# Computed minimum direct gap, bulk modulus, Young's modulus and mean nearest-neighbour distance for a set of crystals of three elements

This table collects the minimum direct gap, bulk modulus, Young's modulus and mean nearest-neighbour distance of 16 crystals of three elements. The values come from PBE calculations carried out in the unnamed code.

| crystal | structure | minimum direct gap (eV) | bulk modulus (GPa) | Young's modulus (GPa) | mean nearest-neighbour distance (Å) |
|---|---|---|---|---|---|
| Hf3GeO8 | C2 | 4.5 | 82.8 | 44.29 | 1.87 |
| Hf2N2O | Imm2 | 3.1 | 72.2 | 60.67 | 1.99 |
| Si3SnO8 | Pmm2 | 3.1 | 231.5 | 354.11 | 1.81 |
| AlGa2N3 | Imm2 | 2.3 | 179.2 | 269.37 | 1.92 |
| TiGeO3 | cubic perovskite | 2.2 | 180.7 | 215.36 | 2.10 |
| MgZn4S5 | R3m | 2.1 | 65.8 | 75.72 | 2.37 |
| ScAlN2 | C2 | 1.9 | 214.8 | 368.96 | 2.08 |
| GeSnC14 | P-42m | 1.8 | 290.8 | 580.46 | 1.68 |
| SnSiO4 | P-42_1m | 1.8 | 204.6 | 304.69 | 1.85 |
| Mg3Cd2O5 | Immm | 1.8 | 137.1 | 181.97 | 2.16 |
| TaCuO3 | Cmcm | 1.6 | 49.8 | 40.11 | 1.90 |
| CaMnS2 | I4_1/amd | 1.3 | 66.2 | 90.66 | 2.67 |
| CdPbS2 | R-3m | 1.1 | 61.8 | 63.07 | 2.83 |
| Al3BAs4 | P-43m | 1.1 | 77.0 | 120.90 | 2.28 |
| ZrTiS4 | P2_12_12 | 0.6 | 54.0 | 91.26 | 2.39 |
| Y3GaN4 | P-43m | 0.4 | 116.5 | 90.54 | 2.14 |

- A higher Young's modulus generally goes with a higher bulk modulus.
- An exception is ZrTiS4. With a higher Young's modulus than Hf3GeO8 (91.26 GPa and 44.29 GPa), it has the lower bulk modulus (54.0 GPa and 82.8 GPa).
- Averaged over the 3 crystals that contain tin, the Young's modulus is 413.09 GPa. The remaining crystals average 131.76 GPa.
- GeSnC14 shows the highest Young's modulus of the set, 580.46 GPa, and TaCuO3 the lowest, 40.11 GPa.